**Point defects in crystals that contain copper: change in volume per atom and distance to the site's neighbours**

The following table gives calculated values of change in volume per atom and distance to the site's neighbours for 12 point defects in crystals that contain copper. All calculations used PET-MAD-S 1.6 and were run in UPET 0.3.1.

```
crystal	crystal structure	defect	change in volume (%)	mean distance to neighbours (Å)
GaInCu2O4	P-3m1	Si-doped, cell of 32 atoms	-1.39	1.8618
AlCu	C2/m	Pb-doped, cell of 30 atoms	2.88	2.8583
Co2CuS4	spinel	6.25% P	-0.17	2.2430
Cu3AsSe4	I-42m	Br-doped, cell of 32 atoms	1.02	2.6323
Cu4Ag3Pt	Pmm2	25% Pd	3.38	2.7354
Sr2ZnCu2S2O2	I4/mmm	25% Cl	4.10	2.9384
Ni3Cu3Sb2	P-4m2	Ge-doped, cell of 32 atoms	-1.80	2.5851
ZnCuSe2	R3m	12.5% P	-2.03	2.2866
Al2NiCu	P4/mmm	Zn-doped, cell of 32 atoms	0.88	2.7307
Al4NiCuPt2	Amm2	Zn-doped, cell of 32 atoms	-0.14	2.7910
Cu2ZnSnS4	I-42m	Ag-doped, cell of 32 atoms	1.15	2.4988
Cu2HgSnTe4	I-42m	Na-doped, cell of 32 atoms	0.45	2.9363
```

At one end of the change in volume per atom range stands Sr2ZnCu2S2O2 with 25% Cl with 4.10 %. At the other end stands ZnCuSe2 with 12.5% P with -2.03 %. Crystals with a larger change in volume per atom tend to have a larger distance to the site's neighbours as well. Compare Ag-doped Cu2ZnSnS4 and Zn-doped Al4NiCuPt2: the change in volume per atom is 1.15 % for Ag-doped Cu2ZnSnS4 and -0.14 % for Zn-doped Al4NiCuPt2, so Ag-doped Cu2ZnSnS4 has the larger change in volume per atom. Its distance to the site's neighbours, however, is smaller: 2.4988 Å against 2.7910 Å.